# Computed formation energy and density of states near the Fermi level of crystals of two elements

For 16 crystals of two elements, the formation energy and density of states near the Fermi level given below were computed with VASP 6.6.1 at the RPBE level.

```
crystal     structure  formation energy (eV/atom)  DOS within 0.2 eV of the Fermi level (states/eV per atom)
CrN         rock salt                      -0.228                                                       0.96
YPt5           P6/mmm                      -0.689                                                       0.72
TaN         NiAs type                      -0.754                                                       0.27
AgMo             Cmmm                       0.525                                                       0.74
Al2Si          P6_222                       0.157                                                       0.42
ZrN         rock salt                      -1.577                                                       0.35
TaW7             C2/m                      -0.049                                                       0.39
Ga2Au    antifluorite                      -0.241                                                       0.34
NbW7             C2/m                      -0.029                                                       0.41
HfC         rock salt                      -1.006                                                       0.14
HfTa3           P-6m2                       0.282                                                       1.46
Al2Sn          P6_222                       0.205                                                       0.51
AlPd        CsCl type                      -0.848                                                       0.32
Al2Ni           P-3m1                      -0.309                                                       0.43
NiW2           I4/mmm                       0.275                                                       1.40
NbN         NiAs type                      -0.974                                                       0.22
```

Among the crystals considered, AgMo has the highest formation energy (0.525 eV/atom), while ZrN has the lowest (-1.577 eV/atom). In general, the formation energy is higher where the density of states near the Fermi level is higher, although the relation is not strict. One departure from the trend concerns YPt5 and TaW7: the density of states near the Fermi level of YPt5 is higher (0.72 states/eV per atom versus 0.39 states/eV per atom), yet its formation energy (-0.689 eV/atom) is lower than that of TaW7 (-0.049 eV/atom). Likewise, CrN does not follow the trend when compared with Al2Si: its density of states near the Fermi level is higher (0.96 states/eV per atom against 0.42 states/eV per atom), whereas its formation energy, at -0.228 eV/atom, is lower than the 0.157 eV/atom of Al2Si. For the 4 entries that contain nitrogen, the mean formation energy amounts to -0.883 eV/atom, as against -0.144 eV/atom for the rest.